# Point defects in crystals that contain germanium: distance to the site's neighbours and change in volume per atom

For each of 13 point defects in crystals that contain germanium, the table gives distance to the site's neighbours and change in volume per atom. These are PBE results obtained with GPAW.

| crystal | crystal structure | defect | mean distance to neighbours (Å) | change in volume (%) |
|---|---|---|---|---|
| SiGe2Sn | Pm | Bi-doped, cell of 24 atoms | 2.77 | 4.652 |
| TiPtGe | half-Heusler | Bi-doped, cell of 24 atoms | 2.72 | 2.746 |
| Co4SiGe3 | R3 | Sb-doped, cell of 32 atoms | 2.73 | 2.677 |
| Si3Ge5C2 | Cm | 10% Sb | 2.62 | 2.369 |
| GeC | P6_3mc | Sb-doped, cell of 36 atoms | 2.12 | 1.760 |
| Si4Ge | Cm | In-doped, cell of 30 atoms | 2.56 | 1.468 |
| Si7GeC6 | Cm | 7.14% Al | 2.04 | 1.159 |
| SiGe2 | Pm | As-doped, cell of 24 atoms | 2.50 | 1.018 |
| SiGe5 | P3m1 | Al-doped, cell of 24 atoms | 2.49 | 0.936 |
| Li4SiGeS6 | Cm | Zn-doped, cell of 36 atoms | 2.38 | 0.464 |
| Si5Ge8Sn3 | Pmm2 | V-doped, cell of 32 atoms | 2.48 | 0.432 |
| Si3Ge | Cm | 8.33% P | 2.41 | -0.643 |
| Si5Ge | P3m1 | C-doped, cell of 36 atoms | 2.01 | -3.777 |

The distance to the site's neighbours of Bi-doped SiGe2Sn, 2.77 Å, is the largest in the table. That of C-doped Si5Ge, 2.01 Å, is the smallest. As a tendency, distance to the site's neighbours is larger in crystals whose change in volume per atom is larger. The tendency does not hold for Sb-doped GeC and Al-doped SiGe5. Although the change in volume per atom of Sb-doped GeC (1.760 %) is larger than that of Al-doped SiGe5 (0.936 %), its distance to the site's neighbours (2.12 Å) is smaller than that of Al-doped SiGe5 (2.49 Å). Mean distance to the site's neighbours: 2.26 Å for the 3 crystals that contain carbon, 2.50 Å for the rest.